**Calculated maximum atomic spin moment, formation energy and volume per atom of crystals of space group Fm-3m**

Here we consider 10 crystals of space group Fm-3m and report their maximum atomic spin moment, formation energy and volume per atom, which were calculated at the PBE level with VASP 6.6.1. The column for mean atomic mass is derived from the chemical formula rather than from the calculations.

<table>
<tr><th>crystal</th><th>max. spin moment of an atom (μB)</th><th>formation energy (eV/atom)</th><th>mean atomic mass (u)</th><th>volume per atom (Å³)</th></tr>
<tr><td>Hf6Be9Ga6Ni8</td><td>0.00</td><td>-0.47</td><td>70.3</td><td>12.6</td></tr>
<tr><td>Fe21Re2C6</td><td>2.67</td><td>0.03</td><td>55.8</td><td>9.8</td></tr>
<tr><td>V6Ga16Rh7</td><td>1.83</td><td>-0.36</td><td>73.8</td><td>15.4</td></tr>
<tr><td>Mn21Sn2B6</td><td>2.23</td><td>-0.14</td><td>50.2</td><td>10.6</td></tr>
<tr><td>Li7Ni9Sb8</td><td>0.00</td><td>-0.38</td><td>64.6</td><td>16.1</td></tr>
<tr><td>Sc6Ni16Si7</td><td>0.00</td><td>-0.76</td><td>48.5</td><td>12.8</td></tr>
<tr><td>Hf6Co15Ni8</td><td>1.86</td><td>-0.29</td><td>83.6</td><td>12.8</td></tr>
<tr><td>La6CoHg22</td><td>1.68</td><td>-0.25</td><td>182.9</td><td>26.9</td></tr>
<tr><td>Zr6NiPd6Si16</td><td>0.00</td><td>-0.40</td><td>58.4</td><td>15.7</td></tr>
<tr><td>V6Zn8Al8Pd7</td><td>0.01</td><td>-0.31</td><td>61.7</td><td>15.3</td></tr>
</table>

- The highest formation energy in the table belongs to Fe21Re2C6 (0.03 eV/atom), and the lowest to Sc6Ni16Si7 (-0.76 eV/atom).
- In most cases, a crystal with a higher formation energy than another also has a larger maximum atomic spin moment.
- An example of an exception is provided by La6CoHg22 and V6Ga16Rh7. The formation energy is higher for La6CoHg22 (-0.25 eV/atom) than for V6Ga16Rh7 (-0.36 eV/atom), but the maximum atomic spin moment is smaller for La6CoHg22, at 1.68 μB against 1.83 μB.
- Averaged over the 5 crystals that contain nickel, the formation energy is -0.46 eV/atom, while the remaining crystals average -0.21 eV/atom.

PBE usually gives volumes slightly larger than measured, and therefore densities slightly too low.